Density and mean nearest-neighbour distance: crystals that contain carbon

This table holds calculated density and mean nearest-neighbour distance for 7 crystals that contain carbon. The method is HSE12s, and the program is the unnamed code. The mean atomic mass is read off the formula. It is not an output of the calculations. A calculation of this kind does not settle whether each crystal can be made. Several may exist only on paper.

| crystal | mean atomic mass (u) | density (g/cm³) | mean nearest-neighbour distance (Å) |
|---|---|---|---|
| Nb2C (P-31m) | 65.9 | 7.961 | 2.17 |
| Ta2C (P-31m) | 124.6 | 15.133 | 2.17 |
| In4CN2O (I-42m) | 64.4 | 6.809 | 2.16 |
| W2C (P-31m) | 126.6 | 17.146 | 2.09 |
| Mo2C (P-31m) | 68.0 | 9.332 | 2.08 |
| Ga4CN2O (I-42m) | 41.9 | 5.979 | 1.95 |
| Al4CN2O (I-42m) | 20.5 | 3.199 | 1.90 |

Here the mean atomic mass and the density give the same order for every crystal in the table. Of the crystals here, 3 contain oxygen. The density averages 5.329 g/cm³ among them and 12.393 g/cm³ among the rest. The density ranges from 3.199 g/cm³ for Al4CN2O up to 17.146 g/cm³ for W2C. Down one group of the periodic table: Al4CN2O 3.199 g/cm³, Ga4CN2O 5.979 g/cm³, In4CN2O 6.809 g/cm³. The density goes up at each step.